## On the density of states near the Fermi level and work function of films with (10-10) faces

For 10 films with (10-10) faces, the density of states near the Fermi level and work function were calculated with LDA using SIESTA 5.4.2, and the results are gathered in the following table. The geometries were not relaxed anew here, but taken from an earlier relaxation with PBEsol.

```
crystal,crystal structure,film,DOS within 0.2 eV of the Fermi level (states/eV per atom),work function (eV)
Al3Pt2(10-10),P-3m1,10.9 Å,0.276,4.654
Nb2N3(10-10),P-3m1,10.4 Å,0.296,3.386
Zr3CN2(10-10),P-3m1,8.5 Å,0.345,3.321
Mg2PtSi(10-10),P6_3/mmc,3.7 Å,0.428,2.819
Co2NiSi6(10-10),P-3m1,9.8 Å,0.433,5.000
Zr2HfN3(10-10),P-3m1,5.5 Å,0.518,3.577
TiTaC2(10-10),R-3m,5.4 Å,0.631,4.140
CrTe(10-10),NiAs type,14.0 Å,0.701,4.679
TaVC2(10-10),R-3m,4.4 Å,0.729,3.992
HfGaCo(10-10),P-62m,6.0 Å,1.006,3.680
```

For the crystals considered here, knowing the density of states near the Fermi level says little about the work function, as no consistent relation between them can be seen. The highest density of states near the Fermi level in the table is found for HfGaCo(10-10), namely 1.006 states/eV per atom, and the lowest for Al3Pt2(10-10), namely 0.276 states/eV per atom.